# Calculated Debye temperature, minimum optical phonon frequency, shear modulus and density for crystals of three elements

The table lists the Debye temperature, minimum optical phonon frequency, shear modulus and density of 12 crystals of three elements. We calculate all values with PBEsol in GPAW 26.7.0.

| crystal | elastic Debye temperature (K) | min. optical phonon at Γ (cm⁻¹) | shear modulus (GPa) | density (g/cm³) |
|---|---|---|---|---|
| CsMg4P3 (P4/mmm) | 316.55 | 41.76 | 21 | 2.7 |
| NaAlGe (half-Heusler) | 384.83 | 237.06 | 34 | 3.2 |
| ZrSnS4 (I-4) | 147.06 | 59.29 | 6 | 3.4 |
| KAgCl2 (P-3m1) | 152.46 | 67.44 | 6 | 3.7 |
| Al8SbAs7 (Pm) | 357.87 | 52.78 | 36 | 3.8 |
| Al4SbAs3 (Pmm2) | 349.81 | 64.76 | 36 | 3.9 |
| AlCuTe2 (Pmn2_1) | 232.44 | 44.09 | 23 | 5.3 |
| Ge2TeSe (P4/mmm) | 315.28 | −97.55 | 47 | 6.2 |
| Ge4Te3Se (Pm) | 257.35 | 51.50 | 33 | 6.2 |
| LaYO3 (P3m1) | 345.68 | 119.51 | 40 | 6.3 |
| LiAlAg2 (Heusler) | 314.65 | 105.60 | 37 | 6.8 |
| Ta2NbC3 (P-3m1) | 629.60 | 110.76 | 223 | 12.4 |

The shear modulus and the density mostly rise together: a higher shear modulus usually comes with a higher density. Compared with Ge4Te3Se, Al8SbAs7 goes against the trend. It has a higher shear modulus, 36 GPa instead of 33 GPa, and still its density of 3.8 g/cm³ is lower than the 6.2 g/cm³ of Ge4Te3Se.

In this table, a negative frequency stands for an imaginary one. An imaginary frequency shows that the structure is not stable in this form.